# Computed minimum direct gap and ionisation energy for films with (11-20) faces

Each row of the table belongs to one of 7 films with (11-20) faces and gives minimum direct gap and ionisation energy, calculated with RPBE+D3 in VASP. The crystal structures were relaxed beforehand with another method, PBE.

```
crystal         crystal structure                    film  minimum direct gap (eV)  ionisation energy (eV)
Al3AsP2(11-20)               P3m1                   3.9 Å                     2.33                   5.835
CdHgS2(11-20)                   –   8 Å, S at the surface                     1.23                   5.736
CdHgSeS(11-20)                  –  8 Å, Se at the surface                     1.11                   5.461
CdTe(11-20)              wurtzite                  14.0 Å                     1.39                   5.291
AlInAsP(11-20)                R3m                   8.2 Å                     1.55                   5.234
CdHgTeS(11-20)                  –  8 Å, Te at the surface                     0.81                   4.795
K4BeAsP(11-20)                R3m                   8.5 Å                     0.24                   2.637
```

Of the crystals in the table, Al3AsP2(11-20) has the largest minimum direct gap, 2.33 eV, and K4BeAsP(11-20) the smallest minimum direct gap, 0.24 eV. On the whole, the crystals with a larger minimum direct gap are also those with a higher ionisation energy, with some exceptions. AlInAsP(11-20) runs against this: its minimum direct gap is larger than that of CdHgS2(11-20) (1.55 eV against 1.23 eV), yet its ionisation energy, 5.234 eV, is lower than the 5.736 eV of CdHgS2(11-20).